Calculated density of states near the Fermi level and Fermi velocity in crystals that contain cobalt

Here 14 crystals that contain cobalt are listed with density of states near the Fermi level and Fermi velocity. These values were calculated in FLEUR MaX-R8.1 with PBE. Relaxation of the structures was done separately, with PBEsol. Unlike the other columns, the mean atomic mass follows directly from the formula.

| crystal | DOS within 0.2 eV of the Fermi level (states/eV per atom) | mean atomic mass (u) | mean Fermi velocity (×10⁵ m/s) |
|---|---|---|---|
| MnCo2 (CdI2 type) | 1.56 | 57.60 | 2.9 |
| Co2MoGe (Heusler) | 1.48 | 71.61 | 1.6 |
| CoNiCuPt (Pmmm) | 1.26 | 94.06 | 2.4 |
| Co2IrRu (P4/mmm) | 1.23 | 102.79 | 4.1 |
| Fe2CoPt (P-6m2) | 1.14 | 91.43 | 2.5 |
| Co2CuMo (P4/mmm) | 1.11 | 69.34 | 2.6 |
| Fe2CoNi (I4/mmm) | 1.06 | 57.33 | 2.8 |
| AlCo2Ir (Immm) | 1.00 | 84.27 | 2.4 |
| CoRu3 (P-6m2) | 0.89 | 90.54 | 4.7 |
| NbCoIrRu (Pmmm) | 0.80 | 111.28 | 4.2 |
| CrCoTe2 (P-3m1) | 0.58 | 91.53 | 3.0 |
| Al2CoW (P4/mmm) | 0.52 | 74.18 | 4.2 |
| CoSi (NiAs type) | 0.49 | 43.51 | 5.4 |
| CoSiGe (half-Heusler) | 0.42 | 53.22 | 6.6 |

The Fermi velocity is highest for CoSiGe (6.6 ×10⁵ m/s). It is lowest for Co2MoGe (1.6 ×10⁵ m/s). Where the Fermi velocity is higher, the density of states near the Fermi level is usually lower. Compare MnCo2 with AlCo2Ir. The Fermi velocity of MnCo2 is higher: 2.9 ×10⁵ m/s against 2.4 ×10⁵ m/s. The density of states near the Fermi level of MnCo2 is higher: 1.56 states/eV per atom against 1.00 states/eV per atom.